Using GPAW 26.7.0 with PBE, the surface energy and density of states near the Fermi level were calculated for 12 films with (100) faces that contain silicon, and the results are collected below.

<table>
<tr><th>crystal</th><th>crystal structure</th><th>film</th><th>surface energy (J/m²)</th><th>DOS within 0.2 eV of the Fermi level (states/eV per atom)</th></tr>
<tr><td>NiSi(100)</td><td>Pmmn</td><td>9.0 Å</td><td>1.48</td><td>0.39</td></tr>
<tr><td>NiPdRuSi6(100)</td><td>I4mm</td><td>7.8 Å</td><td>1.05</td><td>0.28</td></tr>
<tr><td>CaCu2Si2(100)</td><td>I4/mmm</td><td>4.1 Å</td><td>1.14</td><td>0.58</td></tr>
<tr><td>CoNiSi4(100)</td><td>C2/m</td><td>18.6 Å</td><td>1.25</td><td>0.21</td></tr>
<tr><td>ZrPtSi2(100)</td><td>Pmn2_1</td><td>4.1 Å</td><td>1.23</td><td>0.49</td></tr>
<tr><td>YCoIrSi2(100)</td><td>I-4m2</td><td>4.0 Å</td><td>2.00</td><td>0.79</td></tr>
<tr><td>Ti2SiC(100)</td><td>P2_1/m</td><td>4.7 Å</td><td>1.30</td><td>0.54</td></tr>
<tr><td>NbReSi4(100)</td><td>C2/m</td><td>4.0 Å</td><td>2.02</td><td>1.05</td></tr>
<tr><td>CoNiSi2(100)</td><td>Pmn2_1</td><td>9.5 Å</td><td>2.00</td><td>0.44</td></tr>
<tr><td>W2MoSi6(100)</td><td>Fmmm</td><td>6.8 Å</td><td>2.22</td><td>0.69</td></tr>
<tr><td>HfCoNiSi2(100)</td><td>I-4m2</td><td>3.7 Å</td><td>2.08</td><td>0.58</td></tr>
<tr><td>CaZn2Si2(100)</td><td>Imm2</td><td>8.2 Å</td><td>0.83</td><td>0.36</td></tr>
</table>

As a rule, though not without exception, the crystals with a higher density of states near the Fermi level also show a higher surface energy. The tendency does not hold for CaCu2Si2(100) and NiSi(100). Although CaCu2Si2(100) has a higher density of states near the Fermi level (0.58 states/eV per atom, against 0.39 states/eV per atom for NiSi(100)), its surface energy of 1.14 J/m² is lower than the 1.48 J/m² of NiSi(100). A further exception concerns YCoIrSi2(100) and HfCoNiSi2(100). YCoIrSi2(100) has the higher density of states near the Fermi level (0.79 states/eV per atom against 0.58 states/eV per atom), yet its surface energy (2.00 J/m²) is lower than that of HfCoNiSi2(100) (2.08 J/m²). The 5 crystals that contain nickel have a mean density of states near the Fermi level of 0.38 states/eV per atom, compared with 0.64 states/eV per atom for the rest. Among the crystals listed, NbReSi4(100) has the highest density of states near the Fermi level (1.05 states/eV per atom) and CoNiSi4(100) the lowest (0.21 states/eV per atom).